Here are 8 crystals that contain scandium. Their density and maximum zone-centre phonon frequency without LO shift were calculated with SevenNet-l3i5 in SevenNet 0.13.0.

```
crystal    structure  density (g/cm³)  max. phonon at Γ, no LO shift (cm⁻¹)
LuScAl2O6      P-6m2             5.10                                 800.7
Lu2YScO6      P4/mmm             6.56                                 752.1
LaSc2BiO6      I-42m             6.61                                 695.8
Sc3TiO6        P-62m             3.23                                 599.7
Sc3In5N8        P222             5.51                                 592.4
ScInO3           R32             5.46                                 587.9
ScAlInN3        Imm2             5.71                                 587.1
Y2ScInN4         R3m             6.02                                 576.5
```

There is no clear relation between the density and the maximum zone-centre phonon frequency without LO shift in this table. The highest maximum zone-centre phonon frequency without LO shift belongs to LuScAl2O6 (800.7 cm⁻¹) and the lowest to Y2ScInN4 (576.5 cm⁻¹).